This page collects calculated minimum direct gaps for 8 crystals that contain antimony. The calculations used HSE06@PBE in GPAW 26.7.0. Structure relaxation was done separately, with rVV10. The mean atomic mass is not a calculated result. It follows from the formula.

| crystal | structure | mean atomic mass (u) | minimum direct gap (eV) |
|---|---|---|---|
| InGe2SbTe5 | P3m1 | 113 | 0.77 |
| GeSnSb4S8 | C2/m | 67 | 0.78 |
| GeBiSb3S7 | P3m1 | 73 | 0.86 |
| GeBi2Sb2S7 | P3m1 | 80 | 0.95 |
| InGe2SbSe5 | P3m1 | 86 | 0.95 |
| InGe2SbS5 | P3m1 | 60 | 1.21 |
| B6SbN5 | R32 | 21 | 1.65 |
| BiSbAs2O8 | Pm | 51 | 4.40 |

On the whole, the mean atomic mass is lower in crystals whose minimum direct gap is larger. Compare InGe2SbSe5 (minimum direct gap 0.95 eV, mean atomic mass 86 u) with GeSnSb4S8 (minimum direct gap 0.78 eV, mean atomic mass 67 u). Here the crystal with the larger minimum direct gap has the higher mean atomic mass.